### Table of minimum direct gap, surface energy and electron affinity for films that contain antimony

Calculations with r2SCAN, performed in GPAW, yield the minimum direct gap, surface energy and electron affinity of the 11 films that contain antimony listed below.

| crystal | crystal structure | film | minimum direct gap (eV) | surface energy (J/m²) | electron affinity (eV) |
|---|---|---|---|---|---|
| AlIn2SbP2(010) | Imm2 | 4.3 Å | 1.247 | 0.538 | 3.43 |
| CdSb(010) | Pbca | 4.1 Å | 1.414 | 0.337 | 3.52 |
| GaSb(10-10) | wurtzite | 3.7 Å | 1.884 | 0.419 | 3.67 |
| InSb(110) | zinc blende | 9.4 Å | 1.090 | 0.443 | 3.80 |
| AlGa2Sb3(100) | I-4m2 | 8.8 Å | 0.919 | 0.584 | 3.99 |
| Al2GaInSb4(010) | Cm | 11.0 Å | 0.984 | 0.563 | 4.08 |
| Ga2In2SbAs3(010) | Cm | 10.6 Å | 0.903 | 0.472 | 4.09 |
| Al2SbP(11-20) | R3m | 8.3 Å | 1.555 | 0.653 | 4.14 |
| Al2SbAs(11-20) | R3m | 10.5 Å | 1.326 | 0.670 | 4.38 |
| B3SbAs2(11-20) | P3m1 | 7.0 Å | 0.944 | 1.315 | 4.63 |
| Al2InSb3(010) | Imm2 | 6.7 Å | 0.850 | 0.653 | 4.77 |

Crystals with a higher surface energy tend to have a larger electron affinity as well. A counterexample is provided by AlIn2SbP2(010) and GaSb(10-10). The surface energy is 0.538 J/m² for AlIn2SbP2(010) and 0.419 J/m² for GaSb(10-10), so that of AlIn2SbP2(010) is higher. The electron affinity is 3.43 eV for AlIn2SbP2(010) and 3.67 eV for GaSb(10-10), so that of AlIn2SbP2(010) is smaller. Likewise, AlGa2Sb3(100) has a higher surface energy than Ga2In2SbAs3(010), at 0.584 J/m² compared with 0.472 J/m², but the electron affinity of AlGa2Sb3(100) (3.99 eV) is smaller than that of Ga2In2SbAs3(010) (4.09 eV). With respect to the surface energy, the extremes are B3SbAs2(11-20) at 1.315 J/m² and CdSb(010) at 0.337 J/m². Of the crystals listed, 3 contain arsenic. Their mean surface energy is 0.819 J/m², while that of the others is 0.524 J/m².